Listed below are 10 point defects in crystals that contain nitrogen, each with its defect formation energy, maximum shift of a host atom and outward shift of the neighbours as calculated with PET-OMat-S in UPET 0.3.1.

| crystal | crystal structure | defect | defect formation energy (eV) | max. shift of a host atom (Å) | mean outward shift of neighbours (Å) |
|---|---|---|---|---|---|
| Ga3InN4 | P6_3mc | Ga-on-In antisite, cell of 48 atoms | −1.130 | 0.15 | −0.15 |
| NbW2CN2 | P-6m2 | W-on-Nb antisite, cell of 24 atoms | 1.842 | 0.04 | −0.04 |
| HfTi2CN2 | P3m1 | N-on-C antisite, cell of 24 atoms | −1.720 | 0.03 | 0.01 |
| Zr3Ge3N8 | R3 | N vacancy (next to 3 Ge), cell of 27 atoms | 1.880 | 0.15 | 0.06 |
| Hf4CN3 | I4/mmm | Hf vacancy (next to 2 C and 4 N), cell of 31 atoms | 3.557 | 0.10 | 0.07 |
| Si5GeN8 | I-4 | Ge-on-Si antisite (site 1 of 2), cell of 28 atoms | 2.454 | 0.10 | 0.09 |
| AlGaInN3 | Cm | N vacancy (next to 1 Al, 2 Ga and 1 In), cell of 35 atoms | 2.313 | 0.71 | 0.11 |
| ZrTiN2 | R-3m | Ti vacancy, cell of 27 atoms | 3.058 | 0.12 | 0.12 |
| Sc2AlIn2N5 | R3m | Al vacancy, cell of 39 atoms | 6.691 | 0.17 | 0.15 |
| Al2Ga3InN6 | P3m1 | Ga vacancy (site 3 of 3), cell of 35 atoms | 6.900 | 0.22 | 0.21 |

Across the table, the defect formation energy is highest for the Ga vacancy in Al2Ga3InN6 (6.900 eV) and lowest for the N-on-C antisite in HfTi2CN2 (−1.720 eV). As a rule, the outward shift of the neighbours tends to be larger where the defect formation energy is higher. One exception is the Hf vacancy in Hf4CN3: its defect formation energy is higher than that of the N vacancy in AlGaInN3 (3.557 eV against 2.313 eV), yet its outward shift of the neighbours, 0.07 Å, is smaller than that of the N vacancy in AlGaInN3, 0.11 Å. Averaged over the 3 crystals that contain aluminium, the defect formation energy comes to 5.301 eV, while the others average 1.420 eV. The defects are neutral, and their energies are for atoms exchanged with the pure elements.